The table below lists the Debye temperature, elastic constant C44 and maximum zone-centre phonon frequency without LO shift of 16 crystals of two elements, calculated with r2SCAN in the unnamed code.

| crystal | elastic Debye temperature (K) | C44 (GPa) | max. phonon at Γ, no LO shift (cm⁻¹) |
|---|---|---|---|
| SnC (zinc blende) | 483 | 123.6 | 559.64 |
| Si5Sn (P3m1) | 493 | 50.8 | 493.09 |
| Si7Ge5 (P3m1) | 496 | 50.5 | 491.12 |
| BaO (NiAs type) | 267 | 23.8 | 432.07 |
| AcN (wurtzite) | 172 | 30.2 | 390.16 |
| NbAl3 (I4/mmm) | 656 | 115.7 | 365.81 |
| Nb3Ir (Pm-3n) | 400 | 86.3 | 300.78 |
| W5Mo3 (R32) | 375 | 167.7 | 268.81 |
| CoPt7 (Fm-3m) | 271 | 98.0 | 205.57 |
| InPt3 (Cu3Au type) | 263 | 88.8 | 181.64 |
| InSb (wurtzite) | 199 | 17.1 | 175.20 |
| LaP (rock salt) | 335 | 36.9 | 157.84 |
| YCd3 (Fm-3m) | 212 | 38.5 | 157.12 |
| MoPb2 (P6_222) | 220 | 47.2 | 154.49 |
| CdTe (zinc blende) | 161 | 19.8 | 136.11 |
| BaTe (rock salt) | 178 | 12.1 | 93.55 |

Crystals with a higher Debye temperature tend to have a higher elastic constant C44 as well. An exception is Si7Ge5: its Debye temperature (496 K) is higher than that of W5Mo3 (375 K), yet its elastic constant C44 (50.5 GPa) is lower than that of W5Mo3 (167.7 GPa). Another departure concerns Si5Sn, whose Debye temperature of 493 K exceeds the 271 K of CoPt7, while its elastic constant C44 of 50.8 GPa is lower than the 98.0 GPa obtained for CoPt7. Among the crystals considered, NbAl3 has the highest Debye temperature (656 K) and CdTe the lowest (161 K).